What follows are calculated band gap, effective electron mass and effective hole mass for 8 crystals that contain gallium. I did the calculations in GPAW 26.7.0 at the GLLB-SC level. The crystal structures I started from were relaxed with LDA. The mean atomic mass is not something I calculated. It follows directly from the formula.

| crystal | structure | mean atomic mass (u) | band gap (eV) | electron mass (mₑ) | hole mass (mₑ) |
|---|---|---|---|---|---|
| Sc2AlGaO6 | P-6m2 | 28.26 | 5.995 | 0.639 | 1.25 |
| Al3GaSbAs3 | Cm | 62.15 | 1.643 | 0.304 | 0.23 |
| GaInO3 | P6_3/mmc | 46.51 | 3.823 | 0.270 | 1.70 |
| Ga3AlN4 | P3m1 | 36.52 | 4.027 | 0.236 | 0.54 |
| GaN | wurtzite | 41.87 | 3.445 | 0.203 | 0.41 |
| GaInN2 | Pmc2_1 | 53.14 | 1.489 | 0.122 | 0.33 |
| GaIn2P3 | Cm | 65.38 | 1.740 | 0.117 | 0.22 |
| AlGaIn2As4 | Pmm2 | 78.25 | 1.064 | 0.062 | 0.13 |

The effective electron mass ranges from 0.062 mₑ for AlGaIn2As4 up to 0.639 mₑ for Sc2AlGaO6. As far as I can see, effective hole mass and effective electron mass tend to rise together here. Compare Ga3AlN4 with Al3GaSbAs3. The effective hole mass of Ga3AlN4 is 0.54 mₑ, that of Al3GaSbAs3 0.23 mₑ, but the effective electron mass of Ga3AlN4, 0.236 mₑ, is smaller than that of Al3GaSbAs3, 0.304 mₑ. If I take only the 4 crystals that contain indium, the effective electron mass averages 0.143 mₑ. The others average 0.346 mₑ.